Calculated surface energy and work function are given for 8 films with (001) faces. The calculations were done with PBE in SIESTA.

| crystal | crystal structure | film | surface energy (J/m²) | work function (eV) |
|---|---|---|---|---|
| HfWO4(001) | P2_1 | 15.6 Å | 2.18 | 1.839 |
| Fe(001) | Fd-3m | 4.4 Å | 2.97 | 3.551 |
| NbWMo(001) | Cmcm | 4.6 Å | 2.86 | 4.088 |
| SrSi(001) | Cmcm | 10.1 Å | 0.69 | 2.339 |
| NiAsSe(001) | P2_13 | 8.8 Å | 0.52 | 4.786 |
| W(001) | bcc | 11.1 Å | 4.19 | 3.536 |
| Ca2InN(001) | Cmcm | 12.5 Å | 0.67 | 2.645 |
| HfPdSi(001) | Pnma | 7.6 Å | 2.42 | 3.566 |

A clear link between work function and surface energy is not seen here.